Each of the 10 crystals of four elements below appears with its mean nearest-neighbour distance, estimated Vickers hardness and bulk modulus, computed with PET-OMAD-S in UPET.

| crystal | structure | mean nearest-neighbour distance (Å) | estimated Vickers hardness (GPa) | bulk modulus (GPa) |
|---|---|---|---|---|
| In4SbAs2P | Cm | 2.616 | 3.6 | 52 |
| Ga3InB2Sb6 | P3m1 | 2.475 | 4.2 | 57 |
| Al3Ga3Sb5P | Cm | 2.555 | 4.3 | 53 |
| Ga5InAs3P3 | Cm | 2.401 | 5.6 | 68 |
| Al7InAs3P5 | Cm | 2.392 | 5.7 | 74 |
| AlGa3SbP3 | R3m | 2.383 | 6.0 | 70 |
| Al2Ga5As4P3 | R3m | 2.395 | 6.0 | 71 |
| AlB4Sb2As3 | Imm2 | 2.164 | 10.8 | 100 |
| Al2B6AsP7 | P3m1 | 2.033 | 11.2 | 126 |
| Si2Ge3SnN8 | R-3m | 1.871 | 26.4 | 240 |

Crystals with a higher estimated Vickers hardness mostly have a smaller mean nearest-neighbour distance. For Al3Ga3Sb5P and Ga3InB2Sb6, the tendency is reversed. Although Al3Ga3Sb5P has the higher estimated Vickers hardness (4.3 GPa against 4.2 GPa), its mean nearest-neighbour distance of 2.555 Å is larger than that of Ga3InB2Sb6, 2.475 Å. Of all entries, Si2Ge3SnN8 has the highest estimated Vickers hardness (26.4 GPa) and In4SbAs2P the lowest (3.6 GPa).